**Crystals that contain hafnium: minimum optical phonon frequency and mean nearest-neighbour distance**

For 18 crystals that contain hafnium, the minimum optical phonon frequency and mean nearest-neighbour distance were calculated with PET-OMat-S, using UPET, and are listed in the table. The mean atomic mass in the table follows from the chemical formula alone.

```json
[
  {"crystal": "ZrHf", "structure": "R-3m", "mean atomic mass (u)": 134.9, "min. optical phonon at Γ (cm⁻¹)": 62.23, "mean nearest-neighbour distance (Å)": 3.179},
  {"crystal": "HfTiB2", "structure": "Pmc2_1", "mean atomic mass (u)": 62.0, "min. optical phonon at Γ (cm⁻¹)": 136.62, "mean nearest-neighbour distance (Å)": 2.120},
  {"crystal": "Hf3VO8", "structure": "P-4m2", "mean atomic mass (u)": 59.5, "min. optical phonon at Γ (cm⁻¹)": -82.37, "mean nearest-neighbour distance (Å)": 2.036},
  {"crystal": "ZrHf2Cr2N5", "structure": "I4/mmm", "mean atomic mass (u)": 62.2, "min. optical phonon at Γ (cm⁻¹)": -70.22, "mean nearest-neighbour distance (Å)": 2.095},
  {"crystal": "Zr2HfTiN4", "structure": "Pmm2", "mean atomic mass (u)": 58.1, "min. optical phonon at Γ (cm⁻¹)": 146.02, "mean nearest-neighbour distance (Å)": 2.233},
  {"crystal": "HfNb3S8", "structure": "I-42m", "mean atomic mass (u)": 59.5, "min. optical phonon at Γ (cm⁻¹)": -77.38, "mean nearest-neighbour distance (Å)": 2.474},
  {"crystal": "HfTi2MoC4", "structure": "P2/m", "mean atomic mass (u)": 52.3, "min. optical phonon at Γ (cm⁻¹)": 129.74, "mean nearest-neighbour distance (Å)": 2.185},
  {"crystal": "Zr2HfIn", "structure": "Heusler", "mean atomic mass (u)": 118.9, "min. optical phonon at Γ (cm⁻¹)": 102.22, "mean nearest-neighbour distance (Å)": 3.069},
  {"crystal": "Hf2WSiO8", "structure": "I-4m2", "mean atomic mass (u)": 58.1, "min. optical phonon at Γ (cm⁻¹)": -90.18, "mean nearest-neighbour distance (Å)": 1.854},
  {"crystal": "HfW3Si3Ge", "structure": "Pm", "mean atomic mass (u)": 110.9, "min. optical phonon at Γ (cm⁻¹)": 93.82, "mean nearest-neighbour distance (Å)": 2.542},
  {"crystal": "SrHfSb2Te2", "structure": "P4mm", "mean atomic mass (u)": 127.5, "min. optical phonon at Γ (cm⁻¹)": 44.89, "mean nearest-neighbour distance (Å)": 3.086},
  {"crystal": "Y3Hf3CoHg2", "structure": "Amm2", "mean atomic mass (u)": 140.3, "min. optical phonon at Γ (cm⁻¹)": 37.79, "mean nearest-neighbour distance (Å)": 2.854},
  {"crystal": "Hf3Fe6Sn2C", "structure": "P-3m1", "mean atomic mass (u)": 93.3, "min. optical phonon at Γ (cm⁻¹)": -289.86, "mean nearest-neighbour distance (Å)": 2.386},
  {"crystal": "HfAlC2", "structure": "P-6m2", "mean atomic mass (u)": 57.4, "min. optical phonon at Γ (cm⁻¹)": 222.34, "mean nearest-neighbour distance (Å)": 2.154},
  {"crystal": "ZrHfSiGe", "structure": "Pmmm", "mean atomic mass (u)": 92.6, "min. optical phonon at Γ (cm⁻¹)": 86.22, "mean nearest-neighbour distance (Å)": 2.735},
  {"crystal": "HfMo2N3", "structure": "P-3m1", "mean atomic mass (u)": 68.7, "min. optical phonon at Γ (cm⁻¹)": 107.48, "mean nearest-neighbour distance (Å)": 2.206},
  {"crystal": "HfTiSe4", "structure": "P-4m2", "mean atomic mass (u)": 90.4, "min. optical phonon at Γ (cm⁻¹)": -71.71, "mean nearest-neighbour distance (Å)": 2.599},
  {"crystal": "HfTiSi4", "structure": "P2/c", "mean atomic mass (u)": 56.4, "min. optical phonon at Γ (cm⁻¹)": 119.28, "mean nearest-neighbour distance (Å)": 2.569}
]
```

The largest mean nearest-neighbour distance in the table belongs to ZrHf, at 3.179 Å, and the smallest to Hf2WSiO8, at 1.854 Å. On the whole, the mean nearest-neighbour distance and the mean atomic mass rise together: a larger mean nearest-neighbour distance mostly goes with a higher mean atomic mass. The trend does not hold for HfTiSi4 and ZrHf2Cr2N5. Although HfTiSi4 has a larger mean nearest-neighbour distance (2.569 Å versus 2.095 Å), its mean atomic mass is lower, at 56.4 u compared with 62.2 u. A further case is HfTi2MoC4 compared with Hf3VO8. Although HfTi2MoC4 has the larger mean nearest-neighbour distance (2.185 Å versus 2.036 Å), its mean atomic mass is lower, at 52.3 u versus 59.5 u. The crystals HfW3Si3Ge and HfTiSi4 have nearly the same mean nearest-neighbour distance (2.542 Å and 2.569 Å), but clearly different values of the mean atomic mass: 110.9 u and 56.4 u.

Imaginary phonon frequencies are given here as negative values. A structure with one or more of them is not stable in this form.